### Calculated degrees of spin polarisation near the Fermi level for crystals that contain iron

For 19 crystals that contain iron I have put together the degrees of spin polarisation near the Fermi level below. None of these numbers are measured. They come from WC calculations run in SIESTA. The crystal structures themselves had been relaxed beforehand with a different method, PBE. The mean atomic mass is fixed by the formula, so it is not something the calculations produced. Calculations of this sort don't establish that each crystal can be made, and some of them exist only on paper.

| crystal | structure | mean atomic mass (u) | degree of spin polarisation (%) |
|---|---|---|---|
| TiFeSb4 | I422 | 98.5 | 28.46 |
| Fe2Ni5Pt3 | P4/mmm | 99.0 | 37.31 |
| SrHfFe2O6 | R32 | 47.4 | 38.78 |
| MnFe3Ni4 | I4/mmm | 57.2 | 39.28 |
| MnFe3Pt4 | I4/mmm | 125.3 | 42.90 |
| MnFe2CoNi2 | P2/m | 57.2 | 48.46 |
| Fe2NiPt | Pmmm | 91.4 | 50.54 |
| BaHfFe2O6 | R32 | 52.4 | 51.87 |
| ZnFeNiSn | P4mm | 74.7 | 53.79 |
| FeNiPdPt | Pmmm | 104.0 | 55.79 |
| FeNi3 | Cu3Au type | 58.0 | 57.63 |
| Fe5NiPt2 | Cmmm | 91.0 | 59.78 |
| Fe2NiPt | P2/m | 91.4 | 60.68 |
| CaHfFe2O6 | R32 | 42.6 | 61.64 |
| FeNi3 | Pmmn | 58.0 | 62.99 |
| FeCo2Pt3 | C2/m | 126.5 | 65.51 |
| Fe3Ni4 | C2/m | 57.5 | 66.04 |
| MnFe3Pd4 | I4/mmm | 81.0 | 68.68 |
| Fe3Co2Ni | Cmmm | 57.3 | 69.68 |

Knowing the mean atomic mass of a crystal here tells you little about its degree of spin polarisation near the Fermi level. The degree of spin polarisation near the Fermi level ranges from 28.46 % for TiFeSb4 up to 69.68 % for Fe3Co2Ni.